### Calculated ionisation energy, electron affinity and band gap of sheets that contain tungsten

The table below lists the ionisation energy, electron affinity and band gap of 14 sheets that contain tungsten, all calculated with PBE in CP2K 2026.2. The atomic positions and cell shapes used here were obtained earlier with PBE+D3(BJ).

| crystal | form | ionisation energy (eV) | electron affinity (eV) | band gap (eV) |
|---|---|---|---|---|
| WMoO4 | single layer | 6.57 | 5.40 | 1.2 |
| WMoS4 | 3 layers | 5.24 | 4.21 | 1.0 |
| WSe2 | turned 180°, Se over a hollow | 4.89 | 3.50 | 1.4 |
| WS2 | turned 180°, S over a hollow | 5.13 | 3.66 | 1.5 |
| WSeS | 4 layers | 4.40 | 3.56 | 0.8 |
| WMo2S6 | single layer | 5.85 | 4.12 | 1.7 |
| W2SeS3 | single layer | 5.47 | 3.62 | 1.9 |
| WS3 | 3 layers | 5.84 | 4.78 | 1.1 |
| WMoTeSe3 | 2 layers | 4.46 | 3.56 | 0.9 |
| W2Se3S | 2 layers | 5.12 | 3.79 | 1.3 |
| WMoSe4 | single layer | 5.20 | 3.65 | 1.5 |
| WO2 | 2 layers | 6.54 | 5.33 | 1.2 |
| TaWS4 | single layer | 5.68 | 5.59 | 0.0 |
| W2MoS6 | single layer | 5.78 | 3.93 | 1.8 |

Knowing the electron affinity of a crystal here does not tell you much about its band gap. Although WSeS and W2SeS3 are close in electron affinity (3.56 eV and 3.62 eV), they are well apart in band gap (0.8 eV and 1.9 eV).